Table of net spin moment per atom, formation energy and volume per atom for crystals that contain manganese

The table below lists the net spin moment per atom, formation energy and volume per atom of 16 crystals that contain manganese, as calculated with PBE in VASP 6.6.1. The mean atomic mass is included for reference. It is derived from the formula, not from the calculations. With PBE, volumes tend to be slightly larger than measured, which makes the densities slightly too low.

```
crystal        structure  net moment per atom (μB)  formation energy (eV/atom)  volume per atom (Å³)  mean atomic mass (u)
Mn10Ga3InFe2          Pm                      0.61                       0.113                  12.6                    62
MnCoBiSb3             Pm                      0.36                      -0.016                  22.1                   115
TiMn4Ru12Re12      I-43m                      0.00                      -0.017                  14.8                   128
Y3MnCo2         I4_1/amd                      0.00                      -0.050                  19.6                    73
Lu2Mn3Co4C3       P6/mmm                      0.56                      -0.110                  11.3                    66
MnGa6Fe6            Immm                      1.16                      -0.154                  13.8                    62
Mn2Al2Ga            P4/m                      0.96                      -0.180                  13.7                    47
Mn4Te2SeS            R3m                      2.46                      -0.213                  27.8                    73
MnNiPdPt            Pmmm                      1.21                      -0.244                  13.9                   104
Ba2MnGe3            Fddd                      0.64                      -0.370                  28.0                    91
K2Mn2AsP            P4mm                      0.00                      -0.431                  28.9                    49
MnCr2B2             Pnnm                      0.00                      -0.433                   8.8                    36
TaMn2Si2            Pbcm                      0.00                      -0.483                  12.9                    69
LaMnGe2         I4_1/amd                      0.00                      -0.489                  21.0                    85
Zr5MnSb9            P4/n                      0.00                      -0.498                  23.7                   107
TiMn6P4            P-6m2                      0.66                      -0.660                  11.9                    46
```

Knowing the net spin moment per atom of a crystal in this table does not allow a reliable estimate of its formation energy.